A look at density of states near the Fermi level and work function in films that contain germanium

Here are 17 films that contain germanium, with their density of states near the Fermi level and work function as calculated with PBE using VASP. The structures themselves come from an earlier relaxation with PBEsol.

```
crystal,crystal structure,film,DOS within 0.2 eV of the Fermi level (states/eV per atom),work function (eV)
NiGe(100),Pnma,8.0 Å,0.564,4.61
CoAuSiGe(100),Pmn2_1,7.1 Å,0.501,4.66
Ni2Ge(11-20),P6_3/mmc,4.0 Å,1.050,4.74
CoGe(100),C2/m,5.7 Å,0.830,4.42
Pt3Ge(010),C2/m,11.7 Å,0.615,5.25
ZrGe(100),Pnma,14.0 Å,0.518,2.71
TaGe2(0001),P6_222,11.2 Å,0.715,4.30
NiPtSiGe(010),Pmc2_1,17.6 Å,0.437,4.68
Ta5Al4Ge6(0001),–,"11 Å, Al at the surface",0.601,4.11
TiGe2(100),Fddd,3.8 Å,0.669,3.99
Ti2SiGe(100),C2/m,8.7 Å,0.756,3.71
Ba2SiGe(010),–,"8 Å, Si at the surface",0.865,3.09
ZrPtGe2(010),Pmn2_1,6.2 Å,0.583,3.88
CoNiSi2Ge2(11-20),R3m,3.9 Å,0.550,4.54
Co3Ge2(11-20),P-6m2,7.8 Å,1.026,4.80
TiWGe(10-10),P-62m,6.1 Å,0.933,4.25
HfNiSiGe(010),P2_1/m,7.3 Å,0.710,4.39
```

Looking at work function alone, Pt3Ge(010) leads with 5.25 eV, and ZrGe(100) trails with 2.71 eV. As for density of states near the Fermi level and work function, the table gives no sign that one tracks the other.